For 10 crystals of space group Cm that contain sulfur, the table gives the band gaps as obtained from PBE calculations carried out with GPAW 26.7.0. The mean atomic mass is simply obtained from the formula, whereas the other values come from the calculations.

```
crystal,band gap (eV),mean atomic mass (u)
AlGa2InS6,0.913,47.4
Ge4SeS3,0.293,58.2
SiGe2PbS5,0.617,60.1
Ag2P2Te3S3,0.642,75.7
Ge2TeS,0.670,76.2
Ag2As2Te3S3,0.000,84.5
Ag2Sb2Te3S3,0.000,93.8
Ag2Bi2Te3S3,0.000,111.3
BiSb3Te4S2,0.379,114.9
Pt2TeSe2S,0.000,118.0
```

The 7 crystals that contain tellurium have a mean band gap of 0.242 eV, compared with 0.608 eV for the rest. As a rule, though not always, a crystal with a higher mean atomic mass has a smaller band gap. Ge2TeS and Ge4SeS3 go against this trend. Ge2TeS has the higher mean atomic mass of the two (76.2 u against 58.2 u), yet its band gap, 0.670 eV, is larger than that of Ge4SeS3, 0.293 eV. One more exception involves BiSb3Te4S2 and Ag2As2Te3S3. If we compare the two, the mean atomic mass of BiSb3Te4S2 is higher, 114.9 u against 84.5 u. Its band gap, however, is larger: 0.379 eV for BiSb3Te4S2 and 0.000 eV for Ag2As2Te3S3.